Band gaps for crystals that contain chlorine

For 17 crystals that contain chlorine I ran LDA calculations in VASP. The table shows the resulting band gaps. Before these calculations, the geometries had already been relaxed with PBE+D3(BJ). I didn't compute the mean atomic mass. It is simply worked out from the formula.

```
crystal	mean atomic mass (u)	band gap (eV)
HfCl4 (P2/c)	64.1	3.714
MgCdCl4 (P2/c)	46.4	3.709
Zr2Br3Cl5 (P1)	59.9	2.960
LiGaCl4 (C2/m)	36.4	2.918
Sb2Br3Cl3 (Pm)	73.7	2.789
AlAgCl4 (C2/m)	46.1	2.691
NaBiCl4 (C2/m)	62.3	2.522
PCl5 (P2_1/c)	34.7	2.210
Ca2CdSnCl8 (P4mm)	49.6	1.699
BiSeCl (Pnma)	107.8	1.504
AsCl5 (P2_1/c)	42.0	1.249
Zr2TiSnN4Cl4 (Fmm2)	45.6	1.217
Hf2Ti2BrN4Cl3 (Pm)	57.9	0.996
TaNbCl8 (C2)	55.7	0.899
GaAuCl4 (C2/m)	68.1	0.843
InAuCl4 (C2/m)	75.6	0.729
Ti2AlPd3Cl2 (I-4m2)	64.1	0.000
```

I get the largest band gap for HfCl4, 3.714 eV, and the smallest band gap for Ti2AlPd3Cl2, 0.000 eV. In this set, the mean atomic mass and the band gap don't seem to be connected in any obvious way. I get a mean band gap of 0.738 eV for the 3 crystals that contain titanium and 2.174 eV for all others.

Whether all of these crystals can be made is not something these calculations show. Some of them exist only on paper.